Listed here are 13 crystals that contain calcium together with their volume per atom, formation energy and shear modulus. The values come from PBEsol calculations run in VASP.

| crystal | structure | volume per atom (Å³) | formation energy (eV/atom) | shear modulus (GPa) |
|---|---|---|---|---|
| CaSi | Cmcm | 23.07 | −0.5836 | 41 |
| BaCa2Sb2 | P-3m1 | 37.63 | −1.0573 | 17 |
| CaYAsS | P4/mmm | 23.16 | −1.8443 | 49 |
| Ca3SnO | Pm-3m | 21.84 | −1.7119 | 50 |
| CaPd2Ge2 | I4/mmm | 18.39 | −0.7403 | 30 |
| CaPb2SbP | P3m1 | 29.74 | −0.4019 | 15 |
| CaHgF4 | P4/nmm | 13.81 | −2.6892 | 27 |
| BaCaHf2O6 | Fm-3m | 13.89 | −3.4128 | 106 |
| Ca2MgSO6 | Fm-3m | 9.84 | −2.3274 | 103 |
| SrCa3O4 | R-3m | 14.41 | −2.9899 | 74 |
| CaAl2SnO6 | R-3 | 12.41 | −2.7105 | 68 |
| CaCd2C3N6 | C2/m | 13.46 | −0.2894 | 22 |
| CaRu2P2 | I4/mmm | 15.67 | −0.9747 | 91 |

The shear modulus ranges from 15 GPa for CaPb2SbP to 106 GPa for BaCaHf2O6. On the whole, the formation energy and the shear modulus move in opposite directions: a higher formation energy mostly goes with a lower shear modulus.

Compare CaRu2P2 with CaHgF4: the formation energy is −0.9747 eV/atom for CaRu2P2 and −2.6892 eV/atom for CaHgF4, so CaRu2P2 has the higher formation energy. Its shear modulus, however, is higher, 91 GPa against 27 GPa. A similar formation energy does not mean a similar shear modulus. For CaHgF4 and CaAl2SnO6, the formation energy is −2.6892 eV/atom and −2.7105 eV/atom, while the shear modulus is 27 GPa and 68 GPa.